The table below lists the formation energy and mean nearest-neighbour distance of 13 crystals of space group I4/mmm that contain mercury. All values were calculated with MACE-MPA-0 in MACE.

\begin{tabular}{lrr}
\hline
crystal & formation energy (eV/atom) & mean nearest-neighbour distance (Å) \\
\hline
La3Hg & -0.20 & 3.49 \\
Ag4Hg4Pd & 0.01 & 2.88 \\
Cs2HgO2 & -1.14 & 2.36 \\
Ag5Hg4 & 0.05 & 2.96 \\
MgHg2 & -0.12 & 3.02 \\
Ag2HgO2 & -0.19 & 2.20 \\
K2HgO2 & -1.18 & 2.28 \\
AlCu5Hg2 & 0.04 & 2.60 \\
Hg4Pd5 & -0.12 & 2.81 \\
Na2HgO2 & -1.18 & 2.15 \\
Lu2HgO4 & -1.95 & 2.02 \\
AgHg4Pd4 & -0.09 & 2.84 \\
Ba4ZnCu2HgO8 & -1.81 & 2.14 \\
\hline
\end{tabular}

The highest formation energy in the table was found for Ag5Hg4, at 0.05 eV/atom, while the lowest formation energy was that of Lu2HgO4, at -1.95 eV/atom. Crystals with a higher formation energy tended to have a larger mean nearest-neighbour distance as well. AlCu5Hg2 and La3Hg went against this. With 0.04 eV/atom, AlCu5Hg2 had a higher formation energy than La3Hg, which had -0.20 eV/atom. Even so, the mean nearest-neighbour distance of AlCu5Hg2, 2.60 Å, was smaller than that of La3Hg, 3.49 Å. The 6 crystals that contain oxygen had a mean formation energy of -1.24 eV/atom, while the mean for the remaining crystals was -0.06 eV/atom.